Nitrogen-doped crystals that contain oxygen: gap between filled and empty levels and maximum atomic spin moment

The table lists gap between filled and empty levels and maximum atomic spin moment for 18 nitrogen-doped crystals that contain oxygen. All values are calculated with HSE06@PBE in GPAW. Prior structure relaxation: r2SCAN.

```
crystal   crystal structure                     defect  gap between filled and empty levels (eV)  max. spin moment of an atom (μB)
ZrO2               P4_2/nmc  N-doped, cell of 24 atoms                                     1.696                              0.23
CsO                    Immm  N-doped, cell of 32 atoms                                     2.008                              0.24
Y2TaNbO8                 C2  N-doped, cell of 24 atoms                                     2.023                              0.25
ZnSiO3                 Imm2  N-doped, cell of 50 atoms                                     2.588                              0.25
LiNbO3                  R3c  N-doped, cell of 40 atoms                                     1.982                              0.27
YPO4               I4_1/amd  N-doped, cell of 36 atoms                                     2.401                              0.27
Li3PO4               Pmn2_1  N-doped, cell of 32 atoms                                     2.581                              0.27
SrSnO3                 Imma  N-doped, cell of 40 atoms                                     2.186                              0.28
CaCO3                  R-3c  N-doped, cell of 40 atoms                                     3.447                              0.28
SiO2               P4_2/mnm  N-doped, cell of 24 atoms                                     2.796                              0.29
CaSeO4               I4_1/a  N-doped, cell of 24 atoms                                     2.798                              0.29
Ge3SnO8                Cmmm  N-doped, cell of 24 atoms                                     2.740                              0.29
NaIO4                I4_1/a  N-doped, cell of 24 atoms                                     2.556                              0.30
SiGe3O8                Cmmm  N-doped, cell of 24 atoms                                     2.927                              0.30
LiBO2                P2_1/c  N-doped, cell of 32 atoms                                     3.410                              0.30
In2Ge2O7               C2/m  N-doped, cell of 33 atoms                                     2.993                              0.30
GeO2                   Pbcn  N-doped, cell of 24 atoms                                     3.305                              0.30
Ga3InO6                  Cm  N-doped, cell of 30 atoms                                     3.301                              0.31
```

Crystals with a larger gap between filled and empty levels mostly have a larger maximum atomic spin moment. Against the trend, N-doped CaCO3 has a larger gap between filled and empty levels than N-doped NaIO4, 3.447 eV against 2.556 eV, while its maximum atomic spin moment of 0.28 μB is smaller than the 0.30 μB of N-doped NaIO4. N-doped CaCO3 has the largest gap between filled and empty levels (3.447 eV), and N-doped ZrO2 has the smallest gap between filled and empty levels (1.696 eV).